Listed below are the band gaps of 12 crystals of space group Fm-3m, as calculated with HSE06 in VASP 6.6.1. For the crystal structures, a prior relaxation with r2SCAN was used. Mean atomic masses are derived from the formulas and do not come from the calculations.

```
crystal	mean atomic mass (u)	band gap (eV)
AlCu3	54	0.00
LaH3	35	0.26
Rb2PtI6	125	1.20
K2InCuCl6	47	1.22
Na2CoF6	24	2.05
Rb2CoF6	38	2.27
K2CoF6	28	2.34
Cs2HfI6	134	3.11
ZrTiPb2O6	65	3.56
Tl2SnCl6	82	3.61
SbF3	45	5.04
Sr2HfSiO6	48	5.93
```

As far as this table goes, mean atomic mass does not follow band gap in any clear way. At the top end of the band gap range stands Sr2HfSiO6 with 5.93 eV. The bottom end is AlCu3 with 0.00 eV.